# A comparison of volume per atom, density and formation energy across crystals that contain mercury

This table collects calculated volume per atom, density and formation energy for 11 crystals that contain mercury. The calculations were carried out in VASP 6.6.1 with r2SCAN. Calculations of this kind do not show whether all of these crystals can actually be made, and some of them exist only on paper.

```
crystal              volume per atom (Å³)  density (g/cm³)  formation energy (eV/atom)
CdHgAs2P2 (C222)                   24.120             6.02                     -0.0461
LiHgC12 (P6/mmm)                   12.007             3.47                     -0.0933
Hg4TeS3 (P-43m)                    28.376             7.51                     -0.1696
Hg8Te7Se (Pmm2)                    34.821             7.68                     -0.1951
Na4Li8Hg3Pb (Pm-3m)                20.354             4.88                     -0.2376
Cu2HgPbSeS3 (P1)                   22.989             6.41                     -0.2859
Zn2Hg3Te5 (Imm2)                   32.557             6.99                     -0.3321
Cu2HgSnSe2S2 (Fmm2)                22.983             6.04                     -0.3567
RbHg2AsSe (I-4m2)                  34.295             6.20                     -0.3876
Cd2Hg2Te3Se (Cm)                   33.880             6.66                     -0.3900
MgCd2Hg3Te6 (P3m1)                 35.142             6.37                     -0.4560
```

Of the crystals in the table, MgCd2Hg3Te6 has the largest volume per atom (35.142 Å³) and LiHgC12 has the smallest volume per atom (12.007 Å³). The data suggest that the volume per atom tends to increase with the density, even if not every crystal follows this. One exception concerns Hg4TeS3 and MgCd2Hg3Te6. The density is higher for Hg4TeS3 (7.51 g/cm³) than for MgCd2Hg3Te6 (6.37 g/cm³), while the volume per atom of Hg4TeS3, at 28.376 Å³, is smaller than that of MgCd2Hg3Te6, at 35.142 Å³. In g/cm³, the density is 1.6605 times the mean atomic mass in u divided by the volume per atom in Å³. Taking the 5 crystals that contain tellurium on their own gives a mean volume per atom of 32.955 Å³, while the rest of the table averages 22.791 Å³. Although the density of Cu2HgPbSeS3 (6.41 g/cm³) is very close to that of MgCd2Hg3Te6 (6.37 g/cm³), the volume per atom is quite different: 22.989 Å³ against 35.142 Å³.